**Calculated electron affinity, energy above the bulk, mean nearest-neighbour distance and ionisation energy of single layers that contain sulfur**

Using SIESTA 5.4.2 at the LDA level, we obtain the electron affinity, energy above the bulk, mean nearest-neighbour distance and ionisation energy for 9 single layers that contain sulfur. The table below summarizes them.

```
crystal,electron affinity (eV),energy above the bulk (J/m²),mean nearest-neighbour distance (Å),ionisation energy (eV)
SnS2,5.4,0.29,2.57,6.80
PtS2,4.9,0.50,2.38,6.65
ZrSn3S8,6.1,0.29,2.56,6.60
ZrSnS4,6.5,0.31,2.54,6.52
SiS2,5.1,0.24,2.30,6.35
PtSnSe2S2,5.0,0.29,2.46,6.12
PtSeS,4.6,0.45,2.41,6.02
Cu2WS4,4.1,0.33,2.24,5.83
WMoSe2S2,4.0,0.32,2.43,5.75
```

The table shows a general tendency for the ionisation energy to rise as the electron affinity rises. One exception concerns ZrSnS4 and SnS2: ZrSnS4 has the larger electron affinity, 6.5 eV compared with 5.4 eV, but its ionisation energy, 6.52 eV, is lower than the 6.80 eV of SnS2. A comparison of SiS2 with PtS2 gives one more exception. The electron affinity is larger for SiS2 (5.1 eV) than for PtS2 (4.9 eV), but the ionisation energy is lower for SiS2 (6.35 eV) than for PtS2 (6.65 eV).